Using HSE06 as implemented in VASP, we computed the mean nearest-neighbour distance and band gap of 18 crystals that contain calcium, and the table shows them side by side. One column stands apart: the mean atomic mass follows from the composition, not from the calculations.

| crystal | structure | mean nearest-neighbour distance (Å) | mean atomic mass (u) | band gap (eV) |
|---|---|---|---|---|
| CaAl2O4 | P2_1/m | 1.95 | 22.6 | 6.9 |
| CaCdF4 | P4/mmm | 2.36 | 38.1 | 6.3 |
| Ca2MgO3 | P-3m1 | 2.29 | 25.4 | 5.7 |
| Ca2ZrO4 | I4/mmm | 2.09 | 33.6 | 4.7 |
| CsCaI3 | Cmcm | 3.30 | 110.7 | 4.6 |
| Ca2SnO4 | I4/mmm | 2.06 | 37.6 | 4.6 |
| Ca2Mg4Se3S3 | P2/m | 2.71 | 42.5 | 3.6 |
| Ca3Mg5C16 | Fmmm | 1.59 | 18.1 | 3.3 |
| CaSe | rock salt | 2.97 | 59.5 | 3.0 |
| SrCa2Te3 | C2/c | 3.20 | 91.8 | 2.4 |
| Ca8Bi3PO2 | Amm2 | 2.65 | 72.2 | 1.7 |
| Ca8Bi3SbO2 | Amm2 | 2.72 | 78.7 | 1.5 |
| SrCa2PN | P4/mmm | 2.59 | 42.6 | 1.2 |
| CaHfN2 | I4_1/amd | 2.21 | 61.6 | 1.1 |
| SrCa2SbN | P4/mmm | 2.67 | 60.7 | 0.9 |
| Ca3SiO | Imma | 2.51 | 32.9 | 0.6 |
| Ca3SiO | Pm-3m | 2.55 | 32.9 | 0.5 |
| CaSn3Se4 | Pm-3m | 3.00 | 89.0 | 0.0 |

As a rule, though not without exceptions, the mean atomic mass is higher where the mean nearest-neighbour distance is larger. The rule does not hold for every pair. Ca2Mg4Se3S3 has a larger mean nearest-neighbour distance than CaHfN2 (2.71 Å against 2.21 Å), yet a lower mean atomic mass (42.5 u against 61.6 u).

Comparing Ca2MgO3 with Ca2SnO4 gives one more exception. The larger mean nearest-neighbour distance belongs to Ca2MgO3, at 2.29 Å against 2.06 Å, but its mean atomic mass of 25.4 u is still lower than the 37.6 u of Ca2SnO4. Ca3Mg5C16 has the smallest mean nearest-neighbour distance in the set, 1.59 Å, while that of CsCaI3 is the largest, at 3.30 Å.